Calculated effective electron mass and minimum direct gap are given here for 16 crystals of space group Cm. The method is r2SCAN+rVV10, and the program is VASP. The crystal structures had been relaxed beforehand with PBE+D3(BJ).

| crystal | electron mass (mₑ) | minimum direct gap (eV) |
|---|---|---|
| Bi4TeSe4O | 0.3 | 0.395 |
| GaIn5Te2Se4 | 0.1 | 0.457 |
| SiGe2P3 | 0.3 | 0.526 |
| In4Se3S | 0.1 | 0.794 |
| In4TeSeS2 | 0.1 | 0.871 |
| As4Se3S3 | 0.3 | 1.095 |
| Y2Bi2Te3Se3 | 0.3 | 1.139 |
| Ga2InSe2S | 0.1 | 1.213 |
| ZnSn5O6 | 0.3 | 1.433 |
| W2MoSe2S4 | 0.6 | 1.546 |
| ZnSnS2 | 0.3 | 1.675 |
| Al2InBN4 | 0.3 | 2.028 |
| Al2BAsN4 | 1.1 | 2.069 |
| BeSnS2 | 0.5 | 2.532 |
| Bi2I3Br3 | 0.5 | 2.595 |
| MgCdBr2Cl2 | 0.4 | 4.146 |

The table shows a tendency. As the effective electron mass grows, the minimum direct gap mostly grows as well. Compare Bi4TeSe4O with Ga2InSe2S. The effective electron mass of Bi4TeSe4O is larger: 0.3 mₑ against 0.1 mₑ. The minimum direct gap of Bi4TeSe4O is smaller: 0.395 eV against 1.213 eV.

At 4.146 eV, MgCdBr2Cl2 has the largest minimum direct gap in the table. At the other end stands Bi4TeSe4O, with 0.395 eV. Split the table by whether the crystals contain selenium. The 8 that do have a mean minimum direct gap of 0.939 eV. The others have a mean of 2.126 eV.